Computed mean nearest-neighbour distance and density of states near the Fermi level of crystals of space group I4/mmm

We calculated the mean nearest-neighbour distance and density of states near the Fermi level of 10 crystals of space group I4/mmm with PBE+D3(BJ) in VASP 6.6.1, and the table collects the results. Only the mean atomic mass is taken from the formula. The other values are calculated.

```
crystal	mean nearest-neighbour distance (Å)	mean atomic mass (u)	DOS within 0.2 eV of the Fermi level (states/eV per atom)
MgN2	1.554	17.4	0.510
CaN2	1.617	22.7	0.444
SrN2	1.670	38.5	0.511
CaGe2	2.560	61.8	0.491
WP2	2.580	81.9	0.548
Ga5Te3S2	2.652	79.6	0.351
AlAu2	2.717	140.3	0.232
ScPd5I2	2.735	103.9	0.438
PtSn2	2.877	144.2	0.531
CdBi2	3.314	176.8	0.567
```

The largest mean nearest-neighbour distance belongs to CdBi2, at 3.314 Å. The smallest belongs to MgN2, at 1.554 Å. The mean atomic mass and the mean nearest-neighbour distance tend to rise together: a higher mean atomic mass usually means a larger mean nearest-neighbour distance. WP2 and Ga5Te3S2 go against this tendency: WP2 has the higher mean atomic mass (81.9 u against 79.6 u), yet its mean nearest-neighbour distance, 2.580 Å, is smaller than that of Ga5Te3S2, 2.652 Å. One element descends its group in the series MgN2 1.554 Å, CaN2 1.617 Å, SrN2 1.670 Å, and the mean nearest-neighbour distance becomes larger at each step.